Calculated electron affinity and band gap of films with (010) faces

Values of electron affinity and band gap for 8 films with (010) faces are given below. They were calculated with VASP at the HSE06+D3(BJ) level. Structures were taken from an earlier relaxation with PBEsol.

<table>
<tr><th>crystal</th><th>crystal structure</th><th>film</th><th>electron affinity (eV)</th><th>band gap (eV)</th></tr>
<tr><td>LiAsSe2(010)</td><td>Cc</td><td>13.5 Å</td><td>4.43</td><td>1.10</td></tr>
<tr><td>CdHg2Te3(010)</td><td>Imm2</td><td>20.7 Å</td><td>4.43</td><td>0.99</td></tr>
<tr><td>In3Sb2P(010)</td><td>Imm2</td><td>6.7 Å</td><td>4.28</td><td>0.89</td></tr>
<tr><td>AlB3As2P2(010)</td><td>Cm</td><td>3.4 Å</td><td>3.85</td><td>2.07</td></tr>
<tr><td>Mg4TeSe3(010)</td><td>Cm</td><td>10.8 Å</td><td>3.13</td><td>3.49</td></tr>
<tr><td>MgSnO2(010)</td><td>P2_1/m</td><td>7.0 Å</td><td>2.49</td><td>2.70</td></tr>
<tr><td>LaCO(010)</td><td>C2/m</td><td>5.9 Å</td><td>1.08</td><td>4.04</td></tr>
<tr><td>SrCaH4(010)</td><td>Pmc2_1</td><td>13.9 Å</td><td>1.00</td><td>3.50</td></tr>
</table>

The electron affinity and the band gap tend to move in opposite directions in this table. Compare LiAsSe2(010) with In3Sb2P(010). The electron affinity is 4.43 eV for LiAsSe2(010) and 4.28 eV for In3Sb2P(010). The band gap is 1.10 eV for LiAsSe2(010) and 0.89 eV for In3Sb2P(010), so LiAsSe2(010) has the larger band gap despite its larger electron affinity.